# Results for elemental crystals: mean nearest-neighbour distance and Drude plasma energy

We calculated the mean nearest-neighbour distance and Drude plasma energy of 19 elemental crystals with PBEsol, using the unnamed plane-wave code, and the results are given below.

```
crystal	structure	mean nearest-neighbour distance (Å)	Drude plasma energy (eV)
Si	I4_1/amd	2.49	10.712
Ru	Fmm2	2.58	7.777
Rh	fcc	2.67	10.206
Al	I4_1/amd	2.71	12.512
Pd	R-3m	2.73	6.064
W	bcc	2.73	7.818
Pd	P6_3/mmc	2.73	5.774
Pd	fcc	2.74	7.462
In	Cmce	2.84	5.053
Sb	R-3m	2.93	2.486
Li	fcc	3.06	6.649
Zr	fcc	3.16	6.899
Lu	bcc	3.31	4.738
Y	bcc	3.44	4.490
Y	R-3m	3.49	3.400
Ca	bcc	3.74	3.230
Ba	fcc	4.36	2.925
Rb	I4/mmm	4.83	3.805
Rb	fcc	4.97	3.792
```

On the whole, the Drude plasma energy fell as the mean nearest-neighbour distance rose, though not in every case. This did not hold for Rb (I4/mmm) and Sb. Rb (I4/mmm) had a larger mean nearest-neighbour distance (4.83 Å, against 2.93 Å for Sb), and yet its Drude plasma energy was higher: 3.805 eV against 2.486 eV. Zr and Pd (P6_3/mmc) likewise departed from the tendency. With 3.16 Å, Zr had a larger mean nearest-neighbour distance than Pd (P6_3/mmc), which had 2.73 Å, but the Drude plasma energy of Zr (6.899 eV) was higher than that of Pd (P6_3/mmc) (5.774 eV). The Drude plasma energy ranged from 2.486 eV for Sb to 12.512 eV for Al.